The data cover 8 crystals that contain iodine. Their effective electron mass and formation energy were computed in SIESTA 5.4.2 at the BLYP+D3 level. Unlike the other columns, the mean atomic mass is fixed by the formula.

```
crystal       structure  electron mass (mₑ)  mean atomic mass (u)  formation energy (eV/atom)
Cs3Sn2PbI9        P-3m1               0.130                   132                     -1.6714
Cs3SnPb2I9        P-3m1               0.151                   138                     -1.6967
K2Au2I3Cl3         Fmm2               0.152                    96                     -1.0599
Rb2Au2I3Cl3        Fmm2               0.152                   105                     -1.1530
Rb2Mg2I3Br3       P-6m2               0.284                    84                     -2.0136
CsRbMg2I3Br3      P-6m2               0.290                    89                     -2.0568
Sr2I3Br            P3m1               0.689                   106                     -2.3821
Ca2I3Br            P3m1               0.809                    90                     -2.2893
```

- Among these crystals, the effective electron mass is largest for Ca2I3Br (0.809 mₑ). It is smallest for Cs3Sn2PbI9 (0.130 mₑ).
- The effective electron mass and the formation energy tend to move in opposite directions. Where the effective electron mass is larger, the formation energy is mostly lower.
- K2Au2I3Cl3 and Cs3Sn2PbI9 go against this tendency. K2Au2I3Cl3 has the larger effective electron mass of the two (0.152 mₑ against 0.130 mₑ). Yet its formation energy is higher (-1.0599 eV/atom against -1.6714 eV/atom).